This step of the workflow collects the maximum shift of a host atom, outward shift of the neighbours and defect formation energy of 10 point defects in crystals that contain silicon, each calculated with PET-OMat-S using UPET 0.3.1.

| crystal | crystal structure | defect | max. shift of a host atom (Å) | mean outward shift of neighbours (Å) | defect formation energy (eV) |
|---|---|---|---|---|---|
| Si5C3 | P-43m | Si-on-C antisite, cell of 32 atoms | 0.3 | 0.3 | 1.1 |
| Si3Ge2C | P3m1 | Si vacancy (next to 1 C), cell of 23 atoms | 0.3 | 0.2 | 1.9 |
| NiSi | P2_13 | Ni-on-Si antisite, cell of 32 atoms | 0.2 | 0.2 | -2.2 |
| TiNbMoSi6 | P2 | Nb-on-Ti antisite, cell of 36 atoms | 0.0 | 0.0 | 0.1 |
| Ta2NbSi6 | C222 | Nb-on-Ta antisite, cell of 36 atoms | 0.0 | 0.0 | -0.2 |
| Ti3TaSi4 | Pmmm | Ti-on-Si antisite (site 1 of 2), cell of 32 atoms | 0.2 | 0.0 | 0.3 |
| Si3Ge4Sn | P3m1 | Si-on-Ge antisite (site 5 of 8), cell of 48 atoms | 0.0 | 0.0 | 0.0 |
| Si | Cmcm | Si vacancy (site 2 of 3), cell of 35 atoms | 0.2 | -0.2 | 3.7 |
| Si2GeC | Pm | C vacancy (site 1 of 3), cell of 23 atoms | 0.5 | -0.2 | 1.2 |
| Si3Ge | P-4m2 | Ge vacancy, cell of 63 atoms | 0.5 | -0.4 | 3.4 |

The defect formation energy ranges from -2.2 eV for the Ni-on-Si antisite in NiSi to 3.7 eV for the Si vacancy in Si. The defect formation energy mostly follows the maximum shift of a host atom, so that a larger maximum shift of a host atom tends to come with a higher defect formation energy. This does not hold for the Ni-on-Si antisite in NiSi and the Nb-on-Ti antisite in TiNbMoSi6. Although the Ni-on-Si antisite in NiSi has the larger maximum shift of a host atom of the two (0.2 Å against 0.0 Å), its defect formation energy is lower, at -2.2 eV against 0.1 eV.

The defect energies are given for neutral defects, with atoms exchanged with the pure elements.